The following table lists 7 crystals that contain strontium together with their volume per atom, band gap and maximum zone-centre phonon frequency without LO shift, values that were obtained from PBE calculations carried out in GPAW.

| crystal | structure | volume per atom (Å³) | band gap (eV) | max. phonon at Γ, no LO shift (cm⁻¹) |
|---|---|---|---|---|
| BaSrHfSnO6 | I-4 | 14.312 | 3.808 | 755.9 |
| SrMgCl4 | R-3m | 25.300 | 3.802 | 270.2 |
| SrCaO2 | P-6m2 | 15.764 | 3.142 | 480.1 |
| SrSi2 | R-3m | 25.113 | 0.000 | 392.1 |
| SrAl2 | cubic Laves | 23.833 | 0.000 | 282.1 |
| SrMg | CsCl type | 36.725 | 0.000 | 163.8 |
| BaSrBi | Imm2 | 43.326 | 0.000 | 109.5 |

Within this set, BaSrBi has the largest volume per atom, at 43.326 Å³, whereas BaSrHfSnO6 has the smallest volume per atom, at 14.312 Å³. On the whole, crystals with a larger volume per atom tend to have a lower maximum zone-centre phonon frequency without LO shift, although the tendency is not without exceptions. SrSi2 runs against this tendency: its volume per atom of 25.113 Å³ is larger than that of SrAl2 (23.833 Å³), yet its maximum zone-centre phonon frequency without LO shift, 392.1 cm⁻¹, is higher than the 282.1 cm⁻¹ found for SrAl2.